Mean nearest-neighbour distance, Debye temperature and Poisson's ratio: crystals of two elements

Below are 15 crystals of two elements, each with its mean nearest-neighbour distance, Debye temperature and Poisson's ratio as calculated with PBEsol in the unnamed code.

\begin{tabular}{lrrrr}
\hline
crystal & structure & mean nearest-neighbour distance (Å) & elastic Debye temperature (K) & Poisson's ratio \\
\hline
Al3Rh5 & Cmmm & 2.55 & 428 & 0.3299 \\
TaRe2 & CdI2 type & 2.70 & 358 & 0.3090 \\
NaSb & P2\_1/c & 3.03 & 154 & 0.3305 \\
LuAu & CsCl type & 3.01 & 204 & 0.3269 \\
Al6Ru & R-3 & 2.69 & 547 & 0.2615 \\
Zn3Pt & P-6m2 & 2.64 & 274 & 0.3431 \\
V6Mo & R-3 & 2.53 & 382 & 0.3855 \\
SiO2 & Pbcn & 1.77 & 1191 & 0.2121 \\
Ti3W5 & R32 & 2.58 & 249 & 0.4031 \\
WP2 & P-6m2 & 2.25 & 415 & 0.2764 \\
GeO & rock salt & 2.35 & 350 & 0.3765 \\
NbC & zinc blende & 2.08 & 457 & 0.3601 \\
GeTe & R3m & 2.83 & 255 & 0.1850 \\
Si3N4 & I-43d & 1.75 & 1010 & 0.2643 \\
NiGe & NiAs type & 2.41 & 362 & 0.3480 \\
\hline
\end{tabular}

Crystals with a larger mean nearest-neighbour distance mostly have a lower Debye temperature. Compare Al6Ru and GeO. The mean nearest-neighbour distance of Al6Ru is larger, 2.69 Å against 2.35 Å, but its Debye temperature is higher: 547 K against 350 K. The mean nearest-neighbour distance ranges from 1.75 Å for Si3N4 up to 3.03 Å for NaSb.